For 11 crystals with the half-Heusler structure I computed the density, lattice parameter a and formation energy using LAK as implemented in VASP. The values are collected below.

```
crystal,density (g/cm³),a (Å),formation energy (eV/atom)
TiNiSi,5.1,5.597,-0.68
LuPtSb,11.5,6.570,-1.28
TaRuBi,12.7,6.352,0.01
HfNiGe,10.1,5.881,-0.69
TiAlAu,7.9,6.119,-0.42
SrHF,3.6,5.837,-2.50
ZrAlAu,8.2,6.348,-0.58
NaZnAs,4.3,6.313,-0.41
CaHF,2.5,5.453,-2.50
MgCuN,5.0,5.139,-0.04
TaRuSb,11.1,6.223,-0.48
```

As a rule, a higher density goes with a larger lattice parameter a in this table. HfNiGe does not fit this: its density is higher than that of NaZnAs (10.1 g/cm³ against 4.3 g/cm³), yet its lattice parameter a is smaller (5.881 Å against 6.313 Å).